**Elastic constant C44, Young's modulus and density for crystals of three elements**

The elastic constant C44, Young's modulus and density of 9 crystals of three elements in this table come from PBEsol calculations in VASP 6.6.1.

| crystal | structure | C44 (GPa) | Young's modulus (GPa) | density (g/cm³) |
|---|---|---|---|---|
| GaCuSe2 | P6_3/mmc | 1.30 | 34.1 | 5.39 |
| LiGaS2 | P3m1 | 11.65 | 46.7 | 2.97 |
| K4HF3 | P4/mmm | 12.62 | 40.8 | 2.31 |
| LuAlIn2 | P4/mmm | 38.10 | 94.5 | 8.36 |
| SiGeSn2 | P-4m2 | 42.62 | 85.1 | 5.06 |
| Li2CuSn | F-43m | 59.13 | 91.2 | 5.43 |
| NbAl2Ru | I-4m2 | 62.52 | 152.3 | 6.88 |
| Ni6Cu2C | Fm-3m | 91.21 | 200.3 | 8.91 |
| Ti2Al5W | P4/mmm | 97.02 | 179.2 | 5.60 |

Of all crystals here, Ti2Al5W has the highest elastic constant C44 and GaCuSe2 the lowest. A higher Young's modulus is mostly found in crystals whose elastic constant C44 is higher. Compare K4HF3 and LiGaS2: the elastic constant C44 is higher for K4HF3 (12.62 GPa, against 11.65 GPa), but the Young's modulus is lower (40.8 GPa, against 46.7 GPa). Among the 3 crystals that contain aluminium, the mean elastic constant C44 is 65.88 GPa. Among the others it is 36.42 GPa.